# Calculated degree of spin polarisation near the Fermi level and maximum atomic spin moment of crystals that contain nickel

Listed below are the degree of spin polarisation near the Fermi level and maximum atomic spin moment of 11 crystals that contain nickel, as calculated with LDA in SIESTA 5.4.2. Before these calculations, the crystal structures had been relaxed with r2SCAN.

\begin{tabular}{lrr}
\hline
crystal & degree of spin polarisation (\%) & max. spin moment of an atom (μB) \\
\hline
NaNiO2 (C2/m) & 73 & 0.694 \\
Co6NiPd (Pmm2) & 69 & 1.655 \\
Fe5Co2Ni2Pt (P4mm) & 68 & 2.803 \\
FeNi6Pd (P4/mmm) & 67 & 2.802 \\
FeCo3Ni (R3m) & 65 & 2.405 \\
Fe5Ni2Pd2Pt (P4mm) & 59 & 2.869 \\
FeNiPt2 (P4/mmm) & 55 & 3.084 \\
Ni7Sb (Fm-3m) & 50 & 0.483 \\
Al2Ni2Cu3Pt3 (Pm) & 30 & 0.353 \\
Mn2Ni5Pt (P4/mmm) & 14 & 3.154 \\
Co6NiIr (P-6m2) & 14 & 1.522 \\
\hline
\end{tabular}

Sorting the entries by degree of spin polarisation near the Fermi level does not put them in any recognisable order of maximum atomic spin moment. For Co6NiPd the degree of spin polarisation near the Fermi level is 69 %, for Fe5Co2Ni2Pt it is 68 %, almost the same. The maximum atomic spin moment differs clearly, with 1.655 μB for Co6NiPd and 2.803 μB for Fe5Co2Ni2Pt.